Below are 15 crystals that contain silicon. For each one, SIESTA calculations at the WC level give the net spin moment per atom and density of states near the Fermi level shown. A separate PBEsol relaxation fixed the crystal structures before this step.

\begin{tabular}{lrrr}
\hline
crystal & structure & net moment per atom (μB) & DOS within 0.2 eV of the Fermi level (states/eV per atom) \\
\hline
Nb3Co3Si2Ge & P-6 & 0.123 & 0.834 \\
La2NiSiO6 & P4/mmm & 0.061 & 0.162 \\
La2MnSiO6 & P4/mmm & 0.344 & 0.222 \\
MnSi & P2\_13 & 0.453 & 0.656 \\
Co3Pd2RuSi3 & Amm2 & 0.243 & 0.872 \\
Co3Pd2PtSi3 & Amm2 & 0.182 & 0.879 \\
LaMnRuSi2 & I-4m2 & 0.508 & 0.421 \\
La2CoSiO6 & P4/mmm & 0.168 & 0.264 \\
Co3SiGe & Cmcm & 0.236 & 0.612 \\
Hf3Co3Si2Ge & P-6 & 0.017 & 0.671 \\
Co2ReSi & Heusler & 0.677 & 1.705 \\
Fe3Si & Pm-3n & 1.595 & 0.746 \\
MnCo2Si & Heusler & 1.250 & 0.301 \\
Fe3Si & Fm-3m & 1.247 & 0.722 \\
CoPd4PtSi3 & Pm & 0.092 & 0.457 \\
\hline
\end{tabular}

In this table the net spin moment per atom does not follow the density of states near the Fermi level in any clear way. The mean net spin moment per atom is 0.125 μB for the 3 crystals that contain germanium and 0.568 μB for the rest. The net spin moment per atom ranges from 0.017 μB for Hf3Co3Si2Ge up to 1.595 μB for Fe3Si (Pm-3n).